For 7 crystals of space group R3m we calculated the volume per atom and density with LDA, using VASP. The results are collected in the table below. The mean atomic mass in the table is not a calculated result. It follows directly from the formula.

| crystal | mean atomic mass (u) | volume per atom (Å³) | density (g/cm³) |
|---|---|---|---|
| CuPdSeO | 66.2 | 13.757 | 7.99 |
| SnTe | 123.2 | 30.401 | 6.73 |
| BiSb3Te6 | 134.0 | 31.398 | 7.09 |
| Al2O3 | 20.4 | 8.895 | 3.81 |
| InAuSb2 | 138.8 | 30.571 | 7.54 |
| Cd3HgTe3S | 119.1 | 30.797 | 6.42 |
| Si3Sn | 50.7 | 23.115 | 3.65 |

The volume per atom spans a range from 8.895 Å³ for Al2O3 up to 31.398 Å³ for BiSb3Te6. In most rows, a larger volume per atom is paired with a higher mean atomic mass. Treat this as a tendency, not a rule. When BiSb3Te6 and InAuSb2 are compared, the tendency is reversed: BiSb3Te6 has the larger volume per atom, 31.398 Å³ against 30.571 Å³, yet its mean atomic mass is lower, 134.0 u against 138.8 u. For the 3 crystals that contain tellurium, the mean volume per atom comes to 30.865 Å³. For all others it comes to 19.084 Å³.